### Table of minimum direct gap, ionisation energy and mean nearest-neighbour distance, films with (111) faces

We calculated minimum direct gap, ionisation energy and mean nearest-neighbour distance for 11 films with (111) faces. The runs used r2SCAN in the unnamed plane-wave code. Results are in the table.

| crystal | crystal structure | film | minimum direct gap (eV) | ionisation energy (eV) | mean nearest-neighbour distance (Å) |
|---|---|---|---|---|---|
| CaF2(111) | fluorite | 18.8 Å | 7.8 | 8.5 | 2.3483 |
| Ca3Br2F4(111) | – | 9 Å, Br at the surface | 4.8 | 7.8 | 2.4614 |
| CdF2(111) | fluorite | 9.5 Å | 4.2 | 8.6 | 2.3337 |
| Li2Se(111) | antifluorite | 17.4 Å | 3.8 | 4.8 | 2.5716 |
| Cd3Cl2F4(111) | – | 10 Å, Cl at the surface | 3.6 | 8.6 | 2.3694 |
| Cs2SnCl6(111) | Fm-3m | 6.2 Å | 3.5 | 7.1 | 2.7097 |
| Cs2TeCl6(111) | Fm-3m | 12.1 Å | 3.1 | 6.2 | 2.8023 |
| Cu2O(111) | Pn-3m | 4.9 Å | 1.0 | 5.2 | 1.8236 |
| Ge3Cl(111) | – | 10 Å, H-capped, Cl at the surface | 0.6 | 6.1 | 2.3021 |
| Ge3Br(111) | – | 10 Å, H-capped, Br at the surface | 0.6 | 5.6 | 2.3805 |
| YB6(111) | Pm-3m | 4.7 Å | 0.2 | 4.6 | 1.7893 |

The minimum direct gap of CaF2(111) is the largest in the set (7.8 eV). The minimum direct gap of YB6(111) is the smallest (0.2 eV). The trend is positive. Crystals whose ionisation energy is higher usually show a larger minimum direct gap. The trend fails for Cs2TeCl6(111) and Li2Se(111). Of the two, Cs2TeCl6(111) has the higher ionisation energy, at 6.2 eV against 4.8 eV. Yet its minimum direct gap of 3.1 eV is smaller than the 3.8 eV of Li2Se(111). For crystals that contain fluorine (4 of them), the average minimum direct gap is 5.1 eV. For the others it is 1.8 eV. CaF2(111) and CdF2(111) have nearly the same ionisation energy (8.5 eV and 8.6 eV). Their minimum direct gap differs clearly: 7.8 eV against 4.2 eV.